# Crystals of space group P-6m2: calculated Fermi velocity and density of states near the Fermi level

Table 1 gives calculated values of Fermi velocity and density of states near the Fermi level for 10 crystals of space group P-6m2. The calculations used PBEsol and were run in FLEUR MaX-R8.1. The crystal structures were relaxed beforehand with PBE. The column of mean atomic masses is derived from the formulas, not from the calculations.

```
crystal,mean Fermi velocity (×10⁵ m/s),mean atomic mass (u),DOS within 0.2 eV of the Fermi level (states/eV per atom)
TaWSb2,3.5,152.08,0.69
HfVN2,3.2,64.36,0.46
CrWN2,2.7,65.96,0.78
BaAlGe,4.5,78.98,0.56
Ta2CN,3.9,96.98,0.52
Cd2TeSe,3.8,107.85,0.16
NbWSb2,3.3,130.07,0.72
VWSb2,2.5,119.58,0.89
GaIr2Sb,7.3,143.98,0.40
HfTaN2,4.9,96.86,0.33
```

Where the Fermi velocity is higher, the density of states near the Fermi level is usually lower. TaWSb2 runs against this tendency when compared with HfVN2. Its Fermi velocity is higher, with 3.5 ×10⁵ m/s as opposed to 3.2 ×10⁵ m/s. Its density of states near the Fermi level, however, is higher, with 0.69 states/eV per atom as opposed to 0.46 states/eV per atom.